# Longitudinal speed of sound and Young's modulus of crystals of space group P2_1

The longitudinal speed of sound and Young's modulus of 11 crystals of space group P2_1 were calculated with MACE 0.3.16 at the MACE-MPA-0 level and are collected in the table. Unlike the other columns, the mean atomic mass comes straight from the formula rather than from the calculations.

| crystal | longitudinal speed of sound (km/s) | mean atomic mass (u) | Young's modulus (GPa) |
|---|---|---|---|
| Si3GeC2 | 7.8 | 30 | 170 |
| ScNbO4 | 7.8 | 34 | 209 |
| TiNbO4 | 7.3 | 34 | 182 |
| TiNbNO3 | 7.1 | 34 | 190 |
| ZrNbNO3 | 7.0 | 41 | 213 |
| IrRuSi2 | 6.2 | 87 | 302 |
| HfNbNO3 | 5.9 | 56 | 207 |
| GaFe2P | 5.6 | 53 | 190 |
| CoPtSi2 | 5.1 | 78 | 123 |
| SiGeS4 | 4.2 | 38 | 36 |
| MgCd2Se2S | 3.8 | 73 | 41 |

In most cases a crystal with a higher longitudinal speed of sound has a lower mean atomic mass. The tendency does not hold for IrRuSi2 against SiGeS4: the longitudinal speed of sound is higher for IrRuSi2 (6.2 km/s against 4.2 km/s), whereas its mean atomic mass is higher (87 u against 38 u). The mean longitudinal speed of sound is 7.0 km/s for the 5 crystals that contain niobium and 5.5 km/s for the others. The series TiNbNO3 7.1 km/s, ZrNbNO3 7.0 km/s, HfNbNO3 5.9 km/s changes one element down a group, and the longitudinal speed of sound decreases each time.